These are my AM05 results from VASP for 12 point defects in crystals that contain oxygen, listing the maximum gap near the Fermi level and maximum atomic spin moment of each. I took the crystal structures from an earlier relaxation with PBEsol and did not relax them again.

| crystal | crystal structure | defect | max. gap near the Fermi level (eV) | max. spin moment of an atom (μB) |
|---|---|---|---|---|
| ZrTi2Pb3O9 | Pm | Fe-doped, cell of 30 atoms | 0.914 | 3.03 |
| Hf2SiGeO8 | I-4m2 | Hf vacancy (site 2 of 2), cell of 47 atoms | 4.583 | 0.32 |
| Li2TaNbO6 | R3 | Li vacancy (site 1 of 2), cell of 39 atoms | 3.241 | 0.11 |
| TiO2 | P4_2/mnm | V-doped, cell of 24 atoms | 1.201 | 0.83 |
| Y2Si2O7 | C2/m | 25% Al | 4.917 | 0.27 |
| AlGaO3 | Cm | Cd-doped, cell of 30 atoms | 2.944 | 0.19 |
| ZnAl4CdO8 | Cm | Al vacancy (site 2 of 4), cell of 27 atoms | 2.069 | 0.34 |
| GeSn3O8 | Immm | N-doped, cell of 24 atoms | 0.527 | 0.56 |
| TaNbAl2O8 | Cm | Cd-doped, cell of 36 atoms | 3.092 | 0.27 |
| SnO2 | P4_2/mnm | N-doped, cell of 24 atoms | 0.696 | 0.58 |
| Si2GeO6 | C2 | 25% Al | 4.376 | 0.22 |
| LaAlO3 | R-3c | As-doped, cell of 40 atoms | 1.921 | 0.29 |

I see a tendency for a larger maximum gap near the Fermi level to come with a smaller maximum atomic spin moment, with a few entries that don't follow it. One case that doesn't fit is the Hf vacancy in Hf2SiGeO8 compared with Cd-doped AlGaO3. The maximum gap near the Fermi level of the Hf vacancy in Hf2SiGeO8 is 4.583 eV and that of Cd-doped AlGaO3 is 2.944 eV, but the maximum atomic spin moment of the Hf vacancy in Hf2SiGeO8 (0.32 μB) is larger than the 0.19 μB of Cd-doped AlGaO3. The 3 crystals that contain silicon have a mean maximum gap near the Fermi level of 4.625 eV, the others one of 1.845 eV.